### Films that contain aluminium: electron affinity, ionisation energy and band gap

For 8 films that contain aluminium, the electron affinity, ionisation energy and band gap were calculated with r2SCAN, using GPAW. The values are given in the table below. The crystal structures had been relaxed with PBE before these calculations.

```
crystal	crystal structure	film	electron affinity (eV)	ionisation energy (eV)	band gap (eV)
LiAlO2(11-20)	R-3m	8.5 Å	1.95	6.147	4.2
GaAlN2(11-20)	P3m1	9.5 Å	3.33	6.071	2.7
AlGa2N3(010)	Imm2	19.1 Å	3.61	6.125	2.5
AlGa5N6(10-10)	P31m	4.8 Å	4.09	5.789	1.7
AlAs(110)	zinc blende	8.1 Å	4.16	5.667	1.5
AlGa2In3As3P3(10-10)	P31m	12.3 Å	3.81	5.202	1.4
Al3GaAs3P(010)	Cm	10.0 Å	4.43	5.603	1.2
Al2Ga2InAs5(010)	Cm	6.2 Å	4.74	5.403	0.7
```

As a rule, the crystals with the larger band gap are also those with the higher ionisation energy. This does not hold for GaAlN2(11-20) and AlGa2N3(010). The band gap of GaAlN2(11-20) is larger (2.7 eV against 2.5 eV), but its ionisation energy is lower (6.071 eV against 6.125 eV). Of the crystals listed, LiAlO2(11-20) has the highest ionisation energy, at 6.147 eV, and AlGa2In3As3P3(10-10) the lowest, at 5.202 eV.